Heat capacity at 300 K, linear thermal expansion coefficient at 300 K, entropy at 298 K and shear modulus for a set of crystals of space group Pmmm

Here we look at 10 crystals of space group Pmmm. Their heat capacity at 300 K, linear thermal expansion coefficient at 300 K, entropy at 298 K and shear modulus were calculated in Quantum ESPRESSO 7.5 with PBEsol, and the table below shows the results.

```
crystal  isobaric heat capacity at 300 K (J/(K·mol of atoms))  linear thermal expansion at 300 K (×10⁻⁶/K)  entropy at 298 K (J/(K·mol of atoms))  shear modulus (GPa)
TiTaAl2                                                    23                                         8.05                                   26.7                   72
HfAlB4                                                     16                                         7.55                                   13.8                  147
MgScB4                                                     16                                         6.61                                   11.1                  166
YScB4                                                      17                                         5.93                                   13.3                  174
MgTiB4                                                     16                                         6.26                                   10.4                  192
YZrB4                                                      17                                         5.39                                   13.3                  201
ScHfB4                                                     16                                         5.08                                   12.3                  234
HfNbB4                                                     16                                         5.39                                   13.5                  239
HfTaB4                                                     16                                         5.61                                   14.8                  241
HfTiB4                                                     15                                         4.78                                   11.7                  257
```

As for the shear modulus, the two ends of the range are marked by HfTiB4 with 257 GPa and by TiTaAl2 with 72 GPa. On the whole, the linear thermal expansion coefficient at 300 K falls as the shear modulus rises: where the shear modulus is higher, the linear thermal expansion coefficient at 300 K is usually smaller. You can see an exception in HfTaB4 and ScHfB4: HfTaB4 has the higher shear modulus of the two, 241 GPa compared with 234 GPa, and still its linear thermal expansion coefficient at 300 K (5.61 ×10⁻⁶/K) is larger than that of ScHfB4 (5.08 ×10⁻⁶/K). For the 5 crystals in the table that contain hafnium, the shear modulus averages 224 GPa. The other crystals have a mean shear modulus of 161 GPa.